Computed values of electron affinity, band gap and ionisation energy: films that contain sulfur

The table lists electron affinity, band gap and ionisation energy for 11 films that contain sulfur, calculated with PBE in CP2K. The calculations used structures previously relaxed with PBEsol.

```
crystal         crystal structure    film  electron affinity (eV)  band gap (eV)  ionisation energy (eV)
ZrS2(001)                  P2_1/c   6.2 Å                    5.29          1.234                   6.527
Zn2SO(010)                     Cm  15.6 Å                    4.29          1.809                   6.097
ZnS(110)              zinc blende  17.1 Å                    3.68          2.354                   6.031
Zn3SeS2(11-20)               P3m1   5.8 Å                    3.59          2.260                   5.853
Al2In2S5O(100)                 C2  13.6 Å                    4.80          0.969                   5.764
CsTlP2S6(100)                Imm2  14.2 Å                    3.85          1.634                   5.482
KInS2(110)                  I-42d   5.1 Å                    2.36          2.775                   5.134
NaBiS2(010)                  Fdd2   5.8 Å                    4.05          1.003                   5.050
SnPbSeS(11-20)               P3m1   4.1 Å                    3.51          1.383                   4.892
Ge5Te3S2(010)                  Cm   4.0 Å                    3.43          1.449                   4.881
Pb6SeS5(100)                 C2/m  12.6 Å                    3.38          0.979                   4.360
```

The table shows a tendency for the electron affinity to be larger in crystals whose ionisation energy is higher. The tendency does not hold in every case. Compare Zn3SeS2(11-20) and NaBiS2(010): the former has the higher ionisation energy (5.853 eV against 5.050 eV), but its electron affinity is smaller (3.59 eV against 4.05 eV). Ionisation energy: 6.031 eV (ZnS(110)) against 5.764 eV (Al2In2S5O(100)). Electron affinity: 3.68 eV (ZnS(110)) against 4.80 eV (Al2In2S5O(100)). Here too the ionisation energy of ZnS(110) is higher and its electron affinity is smaller, contrary to the tendency. Averaged over the 3 crystals that contain zinc, the ionisation energy is 5.994 eV. Over the others it is 5.261 eV.